Using GPAW with PBEsol, we computed the distance to the site's neighbours and maximum gap near the Fermi level of 11 point defects in crystals that contain sulfur. The results are listed in the table.

| crystal | crystal structure | defect | mean distance to neighbours (Å) | max. gap near the Fermi level (eV) |
|---|---|---|---|---|
| LiPt2S3 | R-3m | 12.5% Co | 2.198 | 0.33 |
| Zn2SeS | R3m | 14.3% P | 2.291 | 1.55 |
| NbCu3S4 | P-43m | 12.5% P | 2.332 | 1.45 |
| ZnCd2SeS2 | Imm2 | P-doped, cell of 30 atoms | 2.397 | 1.01 |
| Cd2SeS | P3m1 | 6.25% Ga | 2.462 | 0.52 |
| Ga3In3Se4S2 | – | 16.7% Cl, sheet | 2.603 | 1.51 |
| LiTaS2 | P6_3/mmc | Na-doped, cell of 32 atoms | 2.634 | 0.67 |
| Sc2Ge2S5 | – | 20% As, sheet | 2.639 | 0.23 |
| HfS2 | – | As-doped, sheet, cell of 36 atoms | 2.663 | 0.77 |
| InS | – | Te-doped, sheet, cell of 36 atoms | 2.789 | 1.89 |
| GaIn3Se3S | – | 16.7% Pb, sheet | 2.804 | 0.67 |

Sorting the crystals by maximum gap near the Fermi level did not bring them into any recognisable order of distance to the site's neighbours.